## Results for point defects in crystals that contain hydrogen: defect formation energy and maximum gap near the Fermi level

For 6 point defects in crystals that contain hydrogen, we calculated defect formation energy and maximum gap near the Fermi level with PBEsol as implemented in ABINIT, and the results are collected below.

| crystal | crystal structure | defect | defect formation energy (eV) | max. gap near the Fermi level (eV) |
|---|---|---|---|---|
| NaHO | P2_1/m | O vacancy, cell of 23 atoms | 3.639 | 3.4 |
| PH4F | P6_3mc | H vacancy (next to 1 F), cell of 35 atoms | 2.031 | 3.6 |
| KHF2 | I4/mcm | K vacancy, cell of 31 atoms | 6.836 | 7.3 |
| LiH2N | I-4 | H interstitial, cell of 65 atoms | 1.778 | 2.9 |
| CsRbH2 | Cmmm | Rb vacancy, +1.2% biaxial strain in the (110) plane, cell of 31 atoms | 2.136 | 2.4 |
| AlH3 | Pnnm | H vacancy (site 2 of 4), cell of 47 atoms | 1.360 | 1.7 |

If you compare crystals two at a time, the one with the higher defect formation energy mostly also has the larger maximum gap near the Fermi level. Look at the O vacancy in NaHO and the H vacancy in PH4F to see that the rule is not strict: the O vacancy in NaHO has a higher defect formation energy (3.639 eV against 2.031 eV), but a smaller maximum gap near the Fermi level (3.4 eV against 3.6 eV). Looking at the maximum gap near the Fermi level, the K vacancy in KHF2 sits at the top with 7.3 eV, while the H vacancy in AlH3 is at the bottom with 1.7 eV. A note on conventions: the defects are neutral, and atoms are exchanged with the pure elements.